Below you find the density and volume per atom of 19 crystals that contain platinum. None of these values were measured. They were calculated with PET-MAD-S 1.6 in UPET.

```
crystal             density (g/cm³)  volume per atom (Å³)
Ni2Pt2Si3Ge (Pm)              9.906                  13.9
ZnCd2Pt (Pmm2)               11.626                  17.3
Pt4Ru (I4/mmm)               19.592                  14.9
PtPb4 (P4/nbm)               12.175                  27.9
AlAuPt10P2 (Pmmm)            17.312                  15.3
Sr2PtTeO6 (I4/m)              7.296                  13.5
HfPt3Si4 (Pm)                11.362                  16.0
PdPtSi2 (Cc)                  9.957                  14.9
SrPtSi (P2_13)                7.464                  23.0
Pt8Si7Ge (Pm)                12.401                  15.3
Co3PtSi3Ge (R3)               9.255                  11.9
Cs2Pt3S4 (Fmmm)               6.556                  27.6
Ta5NbPtIr (Pmm2)             16.999                  16.9
Au3PtSn2Bi2 (P3m1)           12.584                  23.8
CuPt3 (Pmmm)                 18.541                  14.5
Ga2Cd3Pt3 (Pmm2)             12.536                  17.6
AuPtGe7Sn (P1)                8.794                  19.2
PtIrSi2 (P2_1/m)             12.493                  14.7
MgZn4In3Pt4 (Pmm2)           11.676                  16.7
```

Which crystal has the largest volume per atom? The answer is PtPb4, with 27.9 Å³. The smallest volume per atom is found for Co3PtSi3Ge, with 11.9 Å³. The density does not rise or fall in any clear way with the volume per atom. For these crystals, the two seem unrelated. Here is the rule for density. Divide the mean atomic mass by the volume per atom. With the mass in u and the volume in Å³, multiplying by 1.6605 gives g/cm³. Pt4Ru and PtIrSi2 make an instructive pair. The volume per atom is 14.9 Å³ for Pt4Ru and 14.7 Å³ for PtIrSi2. The density, however, is 19.592 g/cm³ for Pt4Ru and 12.493 g/cm³ for PtIrSi2.